### Computed formation energy and density of states near the Fermi level of selected crystals of space group P3m1

The table lists the formation energy and density of states near the Fermi level of 20 crystals of space group P3m1, calculated with PW91 in SIESTA 5.4.2. The column of mean atomic mass comes from the chemical formula alone.

| crystal | formation energy (eV/atom) | DOS within 0.2 eV of the Fermi level (states/eV per atom) | mean atomic mass (u) |
|---|---|---|---|
| Si2Ge5Sn | 0.062 | 0.06 | 67.25 |
| Si2SnC5 | 0.825 | 0.10 | 29.37 |
| Al2InAsN2 | −0.450 | 0.12 | 45.29 |
| AlGaAsN | −0.341 | 0.15 | 46.41 |
| HfNbCN | −1.213 | 0.17 | 74.35 |
| Al3NiCu | −0.435 | 0.20 | 40.64 |
| Al3CuPt | −0.608 | 0.21 | 67.91 |
| HfNbN | −1.230 | 0.23 | 95.13 |
| Si2SnPb5 | 0.313 | 0.26 | 151.36 |
| Al3CoCu | −0.404 | 0.28 | 40.69 |
| ZrHfCN | −1.374 | 0.32 | 73.93 |
| HfMoN | −0.928 | 0.33 | 96.15 |
| Al3CuAg | −0.054 | 0.34 | 50.47 |
| WSiC2 | 0.183 | 0.36 | 58.99 |
| HfMoCN | −0.824 | 0.37 | 75.11 |
| HfTiCN | −1.297 | 0.40 | 63.09 |
| VSiC2 | −0.025 | 0.43 | 25.76 |
| MoSiC2 | 0.162 | 0.46 | 37.01 |
| Al4Ni3Cu2Pt | −0.449 | 0.52 | 60.62 |
| Ni2BrN | 0.155 | 1.05 | 52.82 |

In this set, the density of states near the Fermi level is no guide to the mean atomic mass. For Ni2BrN the density of states near the Fermi level is 1.05 states/eV per atom, the highest density of states near the Fermi level listed. For Si2Ge5Sn it is 0.06 states/eV per atom, the lowest density of states near the Fermi level listed.